What you see in the table are the Fermi velocity and density of states near the Fermi level of 14 crystals of space group Pmm2, calculated with r2SCAN+rVV10 using VASP 6.6.1. One thing to keep in mind is that the structures were relaxed with PBEsol before these calculations were done. The mean atomic mass is just the formula's atomic masses averaged, so it is not an output of the calculations.

```
crystal	mean atomic mass (u)	mean Fermi velocity (×10⁵ m/s)	DOS within 0.2 eV of the Fermi level (states/eV per atom)
TiMoSnC	68.6	2.5	0.97
MnFeCoNi	57.1	3.3	0.73
CrMoN2	44.0	3.5	0.61
CoNiPd2	82.6	3.8	0.79
VMoN2	43.7	3.9	0.45
NbMoN2	54.2	4.7	0.38
CoNiSi2	43.4	5.3	0.24
WMoN2	77.0	5.6	0.50
AgAsPI	85.2	7.5	0.35
CuAsPI	74.1	7.5	0.35
AlBSbN	43.4	7.6	0.23
AuAsPI	107.4	7.8	0.42
InBSbN	65.3	7.8	0.22
GaBSbN	54.1	9.3	0.16
```

The Fermi velocity spans from 2.5 ×10⁵ m/s for TiMoSnC up to 9.3 ×10⁵ m/s for GaBSbN. Roughly speaking, the crystals with the higher Fermi velocity are the ones with the lower density of states near the Fermi level, though there are exceptions. One pair that breaks the pattern is AuAsPI and CoNiSi2. The Fermi velocity of AuAsPI is 7.8 ×10⁵ m/s and that of CoNiSi2 is 5.3 ×10⁵ m/s, yet the density of states near the Fermi level of AuAsPI, 0.42 states/eV per atom, is higher than the 0.24 states/eV per atom of CoNiSi2. In the series AlBSbN 7.6 ×10⁵ m/s, GaBSbN 9.3 ×10⁵ m/s, InBSbN 7.8 ×10⁵ m/s we swap one element for the next one down its group, and the Fermi velocity doesn't follow a steady rise or fall. Group the crystals into those that contain boron, 3 of them, and the others. The mean Fermi velocity is 8.2 ×10⁵ m/s for the first group and 5.0 ×10⁵ m/s for the second.